# Calculated density of states near the Fermi level and maximum shift of a host atom of point defects in crystals that contain gold

The table below gives the density of states near the Fermi level and maximum shift of a host atom of 9 point defects in crystals that contain gold. I calculated all values with PBE in VASP.

| crystal | crystal structure | defect | DOS within 0.4 eV of the Fermi level (states/eV per atom) | max. shift of a host atom (Å) |
|---|---|---|---|---|
| Ta5AuS | F-43m | S vacancy, cell of 27 atoms | 0.614 | 0.12 |
| Au4PbBi | F-43m | Pb vacancy, cell of 23 atoms | 0.379 | 0.20 |
| InAgAu3 | P3m1 | In vacancy, cell of 29 atoms | 0.350 | 0.27 |
| CoAuSi4 | C2/m | Si-on-Au antisite, −0.8% biaxial strain in the (10-10) plane, cell of 24 atoms | 0.330 | 0.07 |
| Au2PbP2 | Cmcm | P vacancy, cell of 29 atoms | 0.321 | 1.95 |
| LaAu2Si2 | I4/mmm | Si-on-Au antisite, cell of 25 atoms | 0.304 | 0.04 |
| CuAu | P4/mmm | Au vacancy, cell of 31 atoms | 0.300 | 0.08 |
| CuAu2 | P-3m1 | H interstitial, cell of 28 atoms | 0.293 | 0.10 |
| MgBe4Au3 | R3 | Mg-on-Au antisite, cell of 32 atoms | 0.229 | 0.43 |

No clear trend links the maximum shifts of a host atom in the table to the densities of states near the Fermi level. The P vacancy in Au2PbP2 has the largest maximum shift of a host atom in the table, at 1.95 Å, while the Si-on-Au antisite in LaAu2Si2 has the smallest, at 0.04 Å.